Formation energy, mean nearest-neighbour distance, density of states near the Fermi level and Fermi velocity of crystals of space group R3m

For 11 crystals of space group R3m, the formation energy, mean nearest-neighbour distance, density of states near the Fermi level and Fermi velocity were calculated at the rev-vdW-DF2 level using VASP. The results are collected in the following table.

```
crystal,formation energy (eV/atom),mean nearest-neighbour distance (Å),DOS within 0.2 eV of the Fermi level (states/eV per atom),mean Fermi velocity (×10⁵ m/s)
TiVCN,-1.1684,2.0844,0.43,4.21
HfTiC,-0.6935,2.1687,0.60,3.16
V2GaC,-0.5497,2.1822,0.55,3.12
PdPtS2,-0.2830,2.3271,0.55,5.71
AlCuPBr,-0.1933,2.3680,0.43,5.04
CrPI,0.0205,2.5000,0.62,2.40
InBSbAs,0.1480,2.3146,0.38,8.14
SiGeAsP,0.1989,2.3201,0.30,9.92
CdSiSb2,0.2168,2.6519,0.35,4.31
VGaSn2,0.2399,2.8242,0.88,3.59
ZrBeTeC,0.2487,2.0997,0.71,3.70
```

- The density of states near the Fermi level ranges from 0.30 states/eV per atom for SiGeAsP to 0.88 states/eV per atom for VGaSn2.
- As a rule, though not without exception, a crystal with a higher density of states near the Fermi level has a lower Fermi velocity.
- Compare ZrBeTeC and V2GaC: the density of states near the Fermi level is 0.71 states/eV per atom for ZrBeTeC and 0.55 states/eV per atom for V2GaC, so ZrBeTeC has the higher density of states near the Fermi level. Its Fermi velocity, however, is higher: 3.70 ×10⁵ m/s against 3.12 ×10⁵ m/s.
- The tendency fails for PdPtS2 and TiVCN too. Although the density of states near the Fermi level of PdPtS2, 0.55 states/eV per atom, is higher than that of TiVCN, 0.43 states/eV per atom, the Fermi velocity of PdPtS2, 5.71 ×10⁵ m/s, is higher than that of TiVCN, 4.21 ×10⁵ m/s.